**Crystals that contain vanadium: densities of states near the Fermi level**

Below are 7 crystals that contain vanadium. Their densities of states near the Fermi level come from calculations with PBE in CP2K. Before these calculations, the structures had been relaxed with a different method, PBEsol. We did not calculate the mean atomic mass. It comes directly from the formula of each crystal.

| crystal | DOS within 0.2 eV of the Fermi level (states/eV per atom) | mean atomic mass (u) |
|---|---|---|
| Nb2VCN2 (P-6m2) | 0.40 | 46.1 |
| ZrTi2VSi4 (Pmmm) | 0.56 | 43.8 |
| V2InCuO6 (P4/mmm) | 0.36 | 37.6 |
| VRuO4 (Cmmm) | 0.57 | 36.0 |
| Sc4VN5 (R-3m) | 0.19 | 30.1 |
| V2AuBiO6 (Pmm2) | 0.36 | 60.4 |
| ZrVN2 (P4/mmm) | 0.67 | 42.5 |

The density of states near the Fermi level is highest for ZrVN2, at 0.67 states/eV per atom. It is lowest for Sc4VN5, at 0.19 states/eV per atom. There is no clear trend between density of states near the Fermi level and mean atomic mass in this set of crystals.